Minimum direct gaps calculated for crystals of two elements

This memo collects calculated minimum direct gaps for 10 crystals of two elements. The calculations were run with G0W0@PBE in VASP 6.6.1. All calculations used structures that had been relaxed beforehand with r2SCAN+D3(BJ). The mean atomic mass column follows from the chemical formula and does not depend on the calculations.

| crystal | structure | minimum direct gap (eV) | mean atomic mass (u) |
|---|---|---|---|
| PbBr4 | P-43m | 1.505 | 105.36 |
| TeI | C2/m | 1.565 | 127.25 |
| Se5S | P1 | 1.977 | 71.15 |
| CuI | P-3m1 | 2.627 | 95.22 |
| BaS2 | I4/mmm | 2.628 | 67.15 |
| SiSe2 | Ibam | 3.414 | 62.01 |
| SnBr4 | P-43m | 4.098 | 87.67 |
| MgI2 | CdI2 type | 5.429 | 92.70 |
| LiCl | I4/mmm | 8.594 | 21.20 |
| LiCl | rock salt | 9.170 | 21.20 |

In most cases, a higher mean atomic mass goes together with a smaller minimum direct gap. One exception: MgI2 has a higher mean atomic mass than BaS2 (92.70 u against 67.15 u), while the minimum direct gap of MgI2 is larger (5.429 eV against 2.628 eV). Of the crystals in the table, LiCl (rock salt) has the largest minimum direct gap, at 9.170 eV, and PbBr4 has the smallest, at 1.505 eV.